### Calculated maximum atomic spin moment and substitution energy of point defects in crystals that contain oxygen

Below you will find 10 point defects in crystals that contain oxygen. Their maximum atomic spin moment and substitution energy were computed with PBE in VASP 6.6.1.

| crystal | crystal structure | defect | max. spin moment of an atom (μB) | substitution energy (eV) |
|---|---|---|---|---|
| TiCrO4 | Cmmm | In-doped, cell of 24 atoms | 1.902 | 5.72 |
| HfTi2WO8 | Cmm2 | Sc-doped, cell of 24 atoms | 0.693 | −1.55 |
| MgZn2O3 | Pmm2 | N-doped, cell of 48 atoms | 0.463 | 5.23 |
| Na2TaNbO6 | R3 | N-doped, cell of 30 atoms | 0.462 | 5.13 |
| Mg5ZnO6 | C2/m | N-doped, cell of 24 atoms | 0.412 | 5.53 |
| La2O3 | P-3m1 | P-doped, cell of 30 atoms | 0.292 | 7.29 |
| SiGe3N4O2 | P1 | S-doped, cell of 30 atoms | 0.249 | 2.81 |
| Mg2GeSnO6 | R3 | Sb-doped, cell of 40 atoms | 0.208 | 1.51 |
| Al2O3 | R3m | Cd-doped, cell of 35 atoms | 0.196 | 8.08 |
| Zn2Al3InO8 | Cm | Li-doped, cell of 28 atoms | 0.154 | 0.51 |

The maximum atomic spin moment ranges from 0.154 μB for Li-doped Zn2Al3InO8 up to 1.902 μB for In-doped TiCrO4. We do not see any clear link between maximum atomic spin moment and substitution energy for these crystals.

All defects here are neutral. Their energies refer to atoms exchanged with the pure elements.